Comparing crystals that contain caesium by density of states near the Fermi level, volume per atom and band gap

Here are 6 crystals that contain caesium, each with its density of states near the Fermi level, volume per atom and band gap as calculated using PBE in Quantum ESPRESSO.

| crystal | structure | DOS within 0.2 eV of the Fermi level (states/eV per atom) | volume per atom (Å³) | band gap (eV) |
|---|---|---|---|---|
| Cs2AuPtH6 | Fm-3m | 0.17 | 16.93 | 0.00 |
| CsLiCuF4 | P4/mmm | 0.13 | 16.70 | 0.00 |
| Cs2AuPtF6 | Fm-3m | 0.18 | 19.63 | 0.00 |
| Cs2AuPdF6 | Fm-3m | 0.31 | 18.26 | 0.00 |
| Cs2MnAuCl6 | P-3m1 | 0.54 | 30.28 | 0.00 |
| Cs2CuF6 | Fm-3m | 0.61 | 21.01 | 0.00 |

A higher density of states near the Fermi level tends to go with a larger volume per atom in this table. The trend is not without exceptions. The density of states near the Fermi level of Cs2AuPdF6 is higher than that of Cs2AuPtF6, 0.31 states/eV per atom compared with 0.18 states/eV per atom, but the volume per atom of Cs2AuPdF6 is smaller: 18.26 Å³ against 19.63 Å³.